### Calculated bulk modulus, mean nearest-neighbour distance and density of crystals of space group Fmm2

Values: bulk modulus, mean nearest-neighbour distance and density of 8 crystals of space group Fmm2, obtained from PBEsol calculations run in VASP 6.6.1. The mean atomic mass is not a calculated result but follows from the formula.

```
crystal       bulk modulus (GPa)  mean nearest-neighbour distance (Å)  density (g/cm³)  mean atomic mass (u)
Na4Mg2Se3S                 24.65                                 2.68             2.53                  41.0
Al2B2P3N                  138.44                                 1.86             2.83                  22.8
Si3Ge                      79.76                                 2.36             2.99                  39.2
Si2GeSn                    64.46                                 2.44             4.07                  61.9
Mg2ZnHgTe2S2               48.30                                 2.49             4.89                  79.2
GaIn3Sb2P2                 54.96                                 2.53             5.29                  90.0
Ga2Ag2TeSe3                55.99                                 2.51             5.83                  90.0
GaAgHg2Se2S2               59.83                                 2.42             6.70                 100.1
```

In most pairs of crystals, the one with the higher bulk modulus has the smaller mean nearest-neighbour distance. The trend fails for Si2GeSn against GaAgHg2Se2S2. With the higher bulk modulus (64.46 GPa against 59.83 GPa), Si2GeSn has the larger mean nearest-neighbour distance (2.44 Å against 2.42 Å).

Whether every crystal here can be made is not shown by such calculations, and some exist only on paper.